**Minimum direct gaps of crystals of three elements**

The minimum direct gaps given below for 16 crystals of three elements come from calculations with HSEsol in the unnamed code. Each structure was first relaxed with PBE+D3(BJ), and these calculations started from the result. The mean atomic mass is not a result of the calculations but follows directly from the formula.

| crystal | structure | mean atomic mass (u) | minimum direct gap (eV) |
|---|---|---|---|
| CrMoO6 | Pm | 30.5 | 3.69 |
| Nb2Mo2O11 | R-3m | 36.9 | 3.45 |
| AlCuCl4 | P2/m | 38.7 | 3.60 |
| CrWO6 | Pm | 41.5 | 3.76 |
| ScCuCl4 | P2/m | 41.7 | 2.05 |
| CrMoS4 | P-6m2 | 46.0 | 1.09 |
| NaInCl4 | P3m1 | 46.6 | 1.28 |
| YCuCl4 | P2/m | 49.0 | 2.88 |
| Mg3Sn5O8 | P4mm | 49.7 | 2.30 |
| InCuCl4 | P2/m | 53.4 | 2.04 |
| WMoO4 | Cm | 57.3 | 2.17 |
| HfTiS4 | P-3m1 | 59.1 | 1.09 |
| Zn2PBr | R3m | 60.4 | 0.70 |
| AgBiO2 | P4mm | 87.2 | 1.44 |
| Hf2Se3S | P3m1 | 104.3 | 1.96 |
| W2Se3S | P-6m2 | 106.1 | 1.46 |

On the whole, crystals with a higher mean atomic mass tend to have a smaller minimum direct gap, although the trend is not without exceptions. WMoO4 and CrMoS4 go against this tendency: with a mean atomic mass of 57.3 u, WMoO4 exceeds CrMoS4 (46.0 u) in this respect, yet its minimum direct gap, 2.17 eV, is larger than that of CrMoS4, 1.09 eV.